Calculated minimum direct gaps of 11 crystals of space group P-4m2 (revPBE, FLEUR). The structures used here were relaxed with PBEsol in advance. The mean atomic mass requires no calculation, only the formula.

\begin{tabular}{lrr}
\hline
crystal & mean atomic mass (u) & minimum direct gap (eV) \\
\hline
NbGaO4 & 37.8 & 2.4 \\
HgZnTe2 & 130.3 & 0.2 \\
Al2Ga3InP6 & 47.0 & 1.5 \\
NbAlO4 & 30.6 & 2.3 \\
MgHgS2 & 72.3 & 1.3 \\
AlInAs2 & 72.9 & 0.8 \\
ScInN2 & 46.9 & 2.0 \\
MgZnTe2 & 86.2 & 1.7 \\
YNbO4 & 41.0 & 2.2 \\
NbInO4 & 45.3 & 2.4 \\
ZnPbTe2 & 131.9 & 1.4 \\
\hline
\end{tabular}

Averaged over the 4 crystals that contain niobium, the minimum direct gap is 2.3 eV. Over the others it is 1.3 eV. A larger minimum direct gap tends to go with a lower mean atomic mass, with some exceptions. The trend does not hold for MgZnTe2 and MgHgS2. MgZnTe2 has the larger minimum direct gap, 1.7 eV against 1.3 eV, but its mean atomic mass is higher, 86.2 u against 72.3 u. Another exception: ZnPbTe2 exceeds AlInAs2 in minimum direct gap (1.4 eV against 0.8 eV), while its mean atomic mass of 131.9 u is higher than the 72.9 u of AlInAs2.